### Calculated minimum direct gaps for crystals of space group Amm2

I ran vdW-DF-C09 calculations in SIESTA for 6 crystals of space group Amm2 and collected their minimum direct gaps in the table below. All structures used here had already been relaxed with rev-vdW-DF2. Mean atomic mass is fixed by the formula, so it is not a result of these calculations.

| crystal | minimum direct gap (eV) | mean atomic mass (u) |
|---|---|---|
| MgPbO2 | 1.22 | 65.9 |
| MgSnO2 | 1.32 | 43.8 |
| BSbN2 | 1.59 | 40.1 |
| InBN2 | 1.72 | 38.4 |
| MgGeO2 | 1.50 | 32.2 |
| AlBN2 | 3.10 | 16.5 |

- I find the largest minimum direct gap for AlBN2, 3.10 eV, and the smallest minimum direct gap for MgPbO2, 1.22 eV.
- The data show an inverse link between mean atomic mass and minimum direct gap, although some crystals may not follow it.
- An example against the trend: BSbN2 has a higher mean atomic mass than MgGeO2, 40.1 u compared with 32.2 u, and still a larger minimum direct gap, 1.59 eV compared with 1.50 eV.
- The minimum direct gap goes down step by step in MgGeO2 1.50 eV, MgSnO2 1.32 eV, MgPbO2 1.22 eV, as one element is exchanged for the element below it in the same group.